The table below gives the elastic constant C13, band gap and density of 7 crystals that contain silicon. All values come from PBE+D3(BJ) calculations carried out in VASP.

```
crystal,structure,C13 (GPa),band gap (eV),density (g/cm³)
SiO2,P3_221,13.6,5.824,2.6
SiS2,I-42d,31.9,2.881,2.4
Si2CO2,I-4m2,24.9,2.693,3.1
HfSiO,P4/nmm,89.4,0.000,9.6
HfSiSe,P4/nmm,85.4,0.000,9.0
ZrSiTe,P4/nmm,55.7,0.000,6.6
CdSiN2,R3m,90.5,0.000,5.7
```

On the whole, the elastic constant C13 falls as the band gap rises, although the trend admits exceptions. One exception concerns SiS2 and Si2CO2: SiS2 has the larger band gap, 2.881 eV compared with 2.693 eV, but its elastic constant C13, 31.9 GPa, is higher than the 24.9 GPa of Si2CO2.